We start from a table of 6 crystals that contain rubidium. The columns give the minimum direct gaps, which were obtained from LDA (VWN) calculations run in FLEUR MaX-R8.1. Before these calculations, the crystal structures had been relaxed with r2SCAN. One column is different: the mean atomic mass is simply taken from the formula of each crystal. These calculations say nothing about whether each crystal can be made, and a few exist only on paper.

| crystal | mean atomic mass (u) | minimum direct gap (eV) |
|---|---|---|
| Rb2NaRhF6 (Fm-3m) | 41.1 | 1.8 |
| Rb2NaInF6 (Fm-3m) | 42.3 | 5.3 |
| CsRb2ScF6 (I4/m) | 46.3 | 6.0 |
| Rb2InAgF6 (Fm-3m) | 50.8 | 1.5 |
| Rb2HgF4 (I4/mmm) | 63.9 | 3.2 |
| RbInS2 (I4/mcm) | 66.1 | 2.0 |

The minimum direct gap ranges from 1.5 eV for Rb2InAgF6 up to 6.0 eV for CsRb2ScF6. Plotting minimum direct gap against mean atomic mass for this table would show a scatter without a clear trend.